Here the calculated band gaps are shown for 10 crystals of space group I-4. The values come from LAK calculations carried out in VASP 6.6.1. The calculations start from structures that were relaxed earlier with PBEsol. The mean atomic mass is taken from the formula of each crystal and does not come from the calculations.

```
crystal,band gap (eV),mean atomic mass (u)
AlGa4Bi5,0.00,135
Al2CdS4,3.94,42
ZrHfSi2O8,5.02,38
Hf2SiGeO8,5.50,49
BaSrMo2O8,4.32,45
SiGe5N8,2.97,36
Ga2CdS4,3.24,54
Mg2SiSnN4,3.00,31
Ba2WMoO8,4.61,57
In2CdS4,2.37,67
```

The largest band gap in the table belongs to Hf2SiGeO8 (5.50 eV), and the smallest to AlGa4Bi5 (0.00 eV). Knowing the mean atomic mass of a crystal in this set says little about its band gap. Taken together, the 4 crystals in the table that contain oxygen have a mean band gap of 4.86 eV. For the other crystals, the mean is 2.59 eV. The band gap decreases at each step of the series Al2CdS4 3.94 eV, Ga2CdS4 3.24 eV, In2CdS4 2.37 eV. In this series, one element moves down a group while the rest stay the same.